For this exercise we calculated the ionisation energy and band gap of 14 sheets that contain hafnium with PBE0@PBE, using GPAW 26.7.0, and collected the results in the table. Keep in mind that the geometries come from a PBE+D3(BJ) relaxation carried out beforehand.

```
crystal             form  ionisation energy (eV)  band gap (eV)
ZrHfSe4         2 layers                   6.239          1.749
ZrHf2Se6        4 layers                   6.242          1.726
Zr2HfSe6        2 layers                   6.244          1.772
HfSe2           3 layers                   6.252          1.816
Zr3HfSe8        2 layers                   6.303          1.797
ZrHf2Se4S2  single layer                   6.446          2.037
ZrHf3Se4S4  single layer                   6.549          2.211
ZrHfSe2S2   single layer                   6.611          2.105
Hf3Se2S4        2 layers                   6.661          2.174
HfS3        single layer                   6.837          2.719
ZrHfSeS3    single layer                   6.850          2.394
HfNCl           2 layers                   7.195          4.028
ZrHf2S6         2 layers                   7.205          2.634
ZrHfS4          2 layers                   7.224          2.647
```

No crystal in the table exceeds HfNCl in band gap (4.028 eV), and none falls below ZrHf2Se6 (1.726 eV). Compare the ionisation energy with the band gap: where one is higher, the other is usually larger too. The tendency does not hold for ZrHf2S6 and HfS3. The ionisation energy of ZrHf2S6 is higher, 7.205 eV against 6.837 eV, but its band gap, 2.634 eV, is smaller than that of HfS3, 2.719 eV.